The following table holds 11 crystals that contain manganese. For each of them the density, volume per atom and maximum atomic spin moment were calculated with PBE, and the program used was VASP.

```
crystal                density (g/cm³)  volume per atom (Å³)  max. spin moment of an atom (μB)
TaMn (Pmmn)                       12.4                15.748                              2.57
MnPtAs (half-Heusler)              9.9                18.083                              3.81
MnAlPtSn (F-43m)                   9.4                17.457                              3.62
MnNiGe (P6_3/mmc)                  8.1                12.674                              2.90
MnAlNi6 (P4/mmm)                   8.0                11.326                              3.21
TmMn2B2C (I4/mmm)                  7.5                11.589                              2.37
Mn6SiGeC2 (P4/mmm)                 7.1                10.701                              1.10
La2MnFeSn2 (P-4m2)                 6.8                25.586                              3.52
Y2MnNiO6 (P-6m2)                   5.2                12.461                              3.49
Mg3MnTe4 (P-4m2)                   3.9                33.550                              4.17
MnS (I-4m2)                        3.5                20.579                              4.02
```

The volume per atom is largest for Mg3MnTe4, at 33.550 Å³, and smallest for Mn6SiGeC2, at 10.701 Å³. As a rule of thumb, a larger maximum atomic spin moment goes with a larger volume per atom in this table, with some exceptions. MnPtAs and La2MnFeSn2 go against this. Although MnPtAs has the larger maximum atomic spin moment of the two (3.81 μB and 3.52 μB), its volume per atom of 18.083 Å³ is smaller than the 25.586 Å³ of La2MnFeSn2. A similar maximum atomic spin moment does not guarantee a similar volume per atom. La2MnFeSn2 has 3.52 μB and Y2MnNiO6 has 3.49 μB, but their volumes per atom are 25.586 Å³ and 12.461 Å³.